# Computed volume per atom and effective electron mass of crystals of four elements

This table collects calculated volume per atom and effective electron mass for 15 crystals of four elements. The method throughout is PBEsol, and the program is Quantum ESPRESSO.

| crystal | volume per atom (Å³) | electron mass (mₑ) |
|---|---|---|
| Ca6Ge2SO (C2/m) | 23.73 | 0.2 |
| GaB2As2P (P3m1) | 15.58 | 0.3 |
| Al4SbAs2P (R3m) | 23.71 | 0.3 |
| Li6PIO5 (F-43m) | 11.36 | 0.5 |
| Ca2LaNbO6 (Pmm2) | 16.94 | 0.6 |
| ScAlCu2O4 (P-6m2) | 11.24 | 0.7 |
| Ba3MgNb2O9 (P-3m1) | 13.55 | 0.7 |
| BaSrTi2O6 (Cm) | 12.28 | 0.8 |
| HfTi3Ni4Si4 (P-43m) | 14.46 | 0.8 |
| TiSi2SnO8 (Pmmm) | 9.63 | 0.8 |
| ZrSi2GeO8 (C2/m) | 9.42 | 0.9 |
| BaMgFeH6 (F-43m) | 10.44 | 1.0 |
| ScAgPt3O8 (R3m) | 12.37 | 1.3 |
| MgMnTeSe (Pmm2) | 28.35 | 1.4 |
| RbKNiF6 (F-43m) | 15.65 | 3.0 |

Sorting the table by the volume per atom leaves the effective electron mass without any clear pattern. Of the crystals listed, RbKNiF6 has the largest effective electron mass, at 3.0 mₑ, and Ca6Ge2SO has the smallest effective electron mass, at 0.2 mₑ.

Calculations of this kind do not show whether all of these crystals can be made. Some of them exist only on paper.